# Calculated distance to the site's neighbours and maximum atomic spin moment of point defects in crystals that contain hafnium

We begin with a table of 8 point defects in crystals that contain hafnium, giving the distance to the site's neighbours and maximum atomic spin moment of each as calculated with r2SCAN in the unnamed program.

```json
[
  {"crystal": "HfPbO3", "crystal structure": "R3c", "defect": "Ag-doped, cell of 30 atoms", "mean distance to neighbours (Å)": 2.657, "max. spin moment of an atom (μB)": 0.2},
  {"crystal": "HfSi4C5", "crystal structure": "I-4", "defect": "B-doped, cell of 40 atoms", "mean distance to neighbours (Å)": 2.019, "max. spin moment of an atom (μB)": 0.2},
  {"crystal": "Hf3Ge3N8", "crystal structure": "Imm2", "defect": "3.12% C", "mean distance to neighbours (Å)": 2.165, "max. spin moment of an atom (μB)": 0.4},
  {"crystal": "HfO2", "crystal structure": "Pca2_1", "defect": "12.5% Y", "mean distance to neighbours (Å)": 2.293, "max. spin moment of an atom (μB)": 0.2},
  {"crystal": "HfNF", "crystal structure": "half-Heusler", "defect": "Y-doped, cell of 48 atoms", "mean distance to neighbours (Å)": 2.322, "max. spin moment of an atom (μB)": 0.1},
  {"crystal": "ThHf2O6", "crystal structure": "P-31m", "defect": "16.7% N", "mean distance to neighbours (Å)": 2.258, "max. spin moment of an atom (μB)": 0.7},
  {"crystal": "HfSiO4", "crystal structure": "I4_1/amd", "defect": "Fe-doped, cell of 48 atoms", "mean distance to neighbours (Å)": 1.756, "max. spin moment of an atom (μB)": 3.1},
  {"crystal": "HfSnO4", "crystal structure": "Pmma", "defect": "6.25% N", "mean distance to neighbours (Å)": 2.015, "max. spin moment of an atom (μB)": 0.7}
]
```

Crystals with a larger maximum atomic spin moment tend, on the whole, to have a smaller distance to the site's neighbours. Compare ThHf2O6 with 16.7% N with B-doped HfSi4C5. The maximum atomic spin moment of ThHf2O6 with 16.7% N is larger (0.7 μB against 0.2 μB), while its distance to the site's neighbours is larger (2.258 Å against 2.019 Å). The largest distance to the site's neighbours in the table belongs to Ag-doped HfPbO3, at 2.657 Å, and the smallest to Fe-doped HfSiO4, at 1.756 Å.